**Computed surface energy, band gap and electron affinity for films with (110) faces**

The table lists surface energy, band gap and electron affinity for 8 films with (110) faces. We compute all values with r2SCAN in VASP.

\begin{tabular}{lrrrrr}
\hline
crystal & crystal structure & film & surface energy (J/m²) & band gap (eV) & electron affinity (eV) \\
\hline
WSnO4(110) & I4\_1md & 4.8 Å & -0.1 & 3.74 & 2.766 \\
CsCl(110) & CsCl type & 11.2 Å & 0.2 & 5.14 & 0.528 \\
K2O(110) & antifluorite & 9.0 Å & 0.4 & 1.39 & 1.072 \\
InAgS2(110) & I-42d & 8.4 Å & 0.4 & 1.61 & 4.484 \\
AlAs(110) & zinc blende & 8.1 Å & 0.9 & 1.52 & 4.144 \\
Ba2YNbO6(110) & Fm-3m & 8.9 Å & 1.4 & 2.72 & 2.780 \\
BAs(110) & zinc blende & 22.0 Å & 1.6 & 0.52 & 4.728 \\
SiN2(110) & Pa-3 & 4.7 Å & 4.8 & 0.24 & 5.063 \\
\hline
\end{tabular}

The band gap and the surface energy tend to move in opposite directions: a larger band gap usually comes with a lower surface energy. Not every pair follows the pattern. For Ba2YNbO6(110) and K2O(110), the band gaps are 2.72 eV and 1.39 eV, so Ba2YNbO6(110) has the larger band gap, yet the surface energies are 1.4 J/m² and 0.4 J/m², and the surface energy of Ba2YNbO6(110) is the higher one. CsCl(110) has the largest band gap in the table, at 5.14 eV, and SiN2(110) the smallest, at 0.24 eV.